Computed band gap and mean nearest-neighbour distance of films that contain antimony

Here 10 films that contain antimony appear with their band gap and mean nearest-neighbour distance, each computed with PBE using GPAW 26.7.0.

| crystal | crystal structure | film | band gap (eV) | mean nearest-neighbour distance (Å) |
|---|---|---|---|---|
| InSb(11-20) | wurtzite | 4.7 Å | 1.40 | 2.812 |
| GaSb(110) | zinc blende | 11.0 Å | 0.46 | 2.675 |
| AlGa2Sb3(100) | I-4m2 | 6.6 Å | 0.15 | 2.685 |
| Lu2YSb3(001) | – | 9 Å, Lu at the surface | 0.00 | 3.024 |
| YSc2Sb3(001) | – | 9 Å, Sc at the surface | 0.00 | 2.977 |
| YSb(001) | – | 9 Å, Y at the surface | 0.00 | 3.047 |
| AlSb(100) | – | 14 Å, Sb at the surface | 0.00 | 2.809 |
| Ti2Sb(001) | – | 12 Å, Sb at the surface | 0.00 | 2.902 |
| Sb2As3(11-20) | – | 10 Å, Sb at the surface | 0.00 | 2.591 |
| MnNiSb(110) | half-Heusler | 10.4 Å | 0.00 | 2.504 |

MnNiSb(110) shows the smallest mean nearest-neighbour distance, 2.504 Å, and YSb(001) the largest, 3.047 Å. Across these crystals, the band gap does not follow the mean nearest-neighbour distance in any clear way. Nearly equal mean nearest-neighbour distances, 2.812 Å for InSb(11-20) and 2.809 Å for AlSb(100), come with band gaps that differ clearly, 1.40 eV and 0.00 eV.